Here we look at 16 crystals that contain indium. Their band gaps were calculated in SIESTA with AM05, and the table below shows the results. The crystal structures used here had been relaxed beforehand with PBEsol. Keep in mind that the mean atomic mass needs no calculation at all: the formula alone determines it.

```
crystal        structure  band gap (eV)  mean atomic mass (u)
GaInAsN             Pmm2           0.00                 68.37
Ti4In2BO           P-3m1           0.00                 55.99
ScIn3         Cu3Au type           0.00                 97.35
InSe              I4/mcm           0.00                 96.90
In5BiSb4            Imm2           0.00                127.01
InCuAgAu            P3m1           0.00                120.80
In2CuAu            P-3m1           0.00                122.54
AlGa2In2As5          R3m           0.19                 77.07
AlGaInSb3           Imm2           0.32                 96.13
Al3Ga5In2N10          Pm           0.68                 39.96
YAl2InN4            Pmmm           0.94                 39.21
AlInAsP              R3m           0.96                 61.92
InGaZnO4             R3m           1.34                 44.85
LiInSe2            I-42d           1.75                 69.93
AlGaIn2O6             R3           2.11                 42.23
InPS4                I-4           2.36                 45.67
```

Crystals with a higher mean atomic mass tend to have a smaller band gap. Not every pair follows the trend. Compare AlGaInSb3 and Ti4In2BO: the mean atomic mass is 96.13 u for AlGaInSb3 and 55.99 u for Ti4In2BO, while the band gap is 0.32 eV and 0.00 eV, so here the band gap is larger for the crystal whose mean atomic mass is higher. Although the mean atomic mass of InGaZnO4 (44.85 u) is close to that of InPS4 (45.67 u), the band gap is 1.34 eV for InGaZnO4 and 2.36 eV for InPS4.